Here you will find 15 crystals that contain palladium, each with its net spin moment per atom, degree of spin polarisation near the Fermi level and Fermi velocity as calculated in CP2K at the PBE level. The structures used here come from an earlier relaxation with PBEsol.

```
crystal            net moment per atom (μB)  degree of spin polarisation (%)  mean Fermi velocity (×10⁵ m/s)
MnPd2Sb (Heusler)                      1.08                             15.0                           5.649
MnPd2Ge (Heusler)                      1.03                              6.3                           5.979
NiPd (P4/mmm)                          0.55                             75.5                           2.996
CoPd (P4/mmm)                          1.13                             74.0                           3.361
FePd (R-3m)                            1.60                             66.2                           4.026
Ni2Pd (CdI2 type)                      0.56                             76.3                           2.694
FePd (C2/m)                            1.62                             60.1                           3.898
Co2Pd (P-3m1)                          1.26                             60.0                           3.951
MnPd2As (Heusler)                      1.07                              9.5                           5.615
Ni2Pd (Immm)                           0.57                             81.1                           2.586
Fe2PdPt (I4/mmm)                       1.66                             44.3                           4.521
CoPd (R-3m)                            1.09                             73.3                           3.708
Ni2Pd (P-3m1)                          0.56                             76.7                           2.690
FePd (P4/mmm)                          1.64                             55.4                           4.915
FeNiPdRh (Pmmm)                        1.23                             10.4                           3.835
```

- In general, where the degree of spin polarisation near the Fermi level is higher, the Fermi velocity is lower, with some exceptions.
- It does not hold for FePd (R-3m) and FeNiPdRh. Here the crystal with the higher degree of spin polarisation near the Fermi level, FePd (R-3m) (66.2 % against 10.4 %), is also the one whose Fermi velocity is higher (4.026 ×10⁵ m/s against 3.835 ×10⁵ m/s).
- Averaged over the 3 crystals that contain manganese, the Fermi velocity is 5.748 ×10⁵ m/s. For the rest it is 3.598 ×10⁵ m/s.
- Looking at the Fermi velocity, Ni2Pd (Immm) is at the low end of the table with 2.586 ×10⁵ m/s and MnPd2Ge at the high end with 5.979 ×10⁵ m/s.